## Calculated surface energy, work function and mean nearest-neighbour distance: films that contain arsenic

The table lists surface energy, work function and mean nearest-neighbour distance for 13 films that contain arsenic. All values were calculated with PBEsol in VASP.

| crystal | crystal structure | film | surface energy (J/m²) | work function (eV) | mean nearest-neighbour distance (Å) |
|---|---|---|---|---|---|
| SrPd2As2(100) | I4/mmm | 4.4 Å | 0.809 | 3.863 | 2.55 |
| BaNi2As2(001) | C2/m | 11.7 Å | 0.756 | 4.227 | 2.48 |
| BaRu2As2(101) | I4/mmm | 7.8 Å | 1.440 | 4.242 | 2.59 |
| TaAs(110) | I4_1md | 7.3 Å | 2.192 | 4.319 | 2.53 |
| AlGa2Sb2As(100) | I-4m2 | 10.7 Å | 0.404 | 4.380 | 2.73 |
| CaAgAs(11-20) | P6_3/mmc | 6.6 Å | 1.001 | 4.438 | 2.69 |
| TaSiAs(100) | P4/nmm | 10.4 Å | 2.124 | 4.542 | 2.57 |
| SnAs(110) | rock salt | 6.1 Å | 0.717 | 4.606 | 2.81 |
| In2AgAsSe2(100) | I-4m2 | 8.5 Å | 0.420 | 4.693 | 2.58 |
| NiAs2(100) | Pnnm | 7.1 Å | 1.483 | 4.860 | 2.28 |
| Pd2As(10-10) | P-62m | 17.3 Å | 1.004 | 4.877 | 2.49 |
| TaAs2(001) | C2/m | 13.5 Å | 2.059 | 5.024 | 2.57 |
| Al6SbAsP4(010) | Cm | 6.0 Å | 1.000 | 5.067 | 2.38 |

The work function is largest for Al6SbAsP4(010) (5.067 eV). It is smallest for SrPd2As2(100) (3.863 eV). Across this table, knowing the work function of a crystal says little about its mean nearest-neighbour distance.